The Drude plasma energy, elastic constant C13, density of states near the Fermi level and basal-plane product of resistivity and mean free path given here for 17 crystals that contain tantalum are results of r2SCAN calculations carried out with the unnamed code.

\begin{tabular}{lrrrr}
\hline
crystal & Drude plasma energy (eV) & C13 (GPa) & DOS within 0.2 eV of the Fermi level (states/eV per atom) & basal-plane product of resistivity and mean free path (×10⁻¹⁶ Ω m²) \\
\hline
Ta3AlRu2 (P4/mmm) & 3.89 & 130.2 & 0.6 & 10.64 \\
TaRuGe (P4/nmm) & 4.42 & 170.8 & 0.6 & 11.44 \\
TaSiC2 (R3m) & 3.79 & 105.9 & 0.4 & 16.99 \\
Zr2TaC2N (P-3m1) & 5.66 & 168.9 & 0.3 & 10.39 \\
TaNbSi (P3m1) & 4.71 & 140.6 & 0.4 & 12.80 \\
Ta2WN3 (P-6) & 4.25 & 209.8 & 0.4 & 12.41 \\
TaWGe4 (P4/mmm) & 4.07 & 87.8 & 0.3 & 15.68 \\
TaVMoP3 (P3m1) & 3.28 & 156.4 & 0.4 & 16.02 \\
TiTaMoP3 (P3m1) & 2.05 & 146.2 & 0.4 & 33.54 \\
ZrTaAl2 (P4/mmm) & 5.34 & 98.5 & 0.5 & 11.34 \\
Ta3GaRu2 (P4/mmm) & 4.17 & 134.0 & 0.6 & 10.37 \\
Ta2MoN3 (P-6) & 4.07 & 188.3 & 0.4 & 12.42 \\
TaNi3 (I4/mmm) & 4.33 & 184.3 & 0.4 & 12.81 \\
TaW2C3 (P-6m2) & 4.06 & 159.2 & 0.3 & 10.62 \\
TiTaMo (P3m1) & 4.87 & 139.3 & 1.0 & 10.65 \\
TaVN (P3m1) & 5.26 & 185.3 & 0.5 & 10.08 \\
TaAl2Rh (P4/mmm) & 5.36 & 140.2 & 0.5 & 9.91 \\
\hline
\end{tabular}

No clear relation between the density of states near the Fermi level and the elastic constant C13 is seen in this table. Averaged over the 4 crystals that contain nitrogen, the elastic constant C13 is 188.1 GPa. Over the other crystals it is 138.0 GPa. An elastic constant C13 of 209.8 GPa is calculated for Ta2WN3, the highest value in the table. The lowest, 87.8 GPa, belongs to TaWGe4.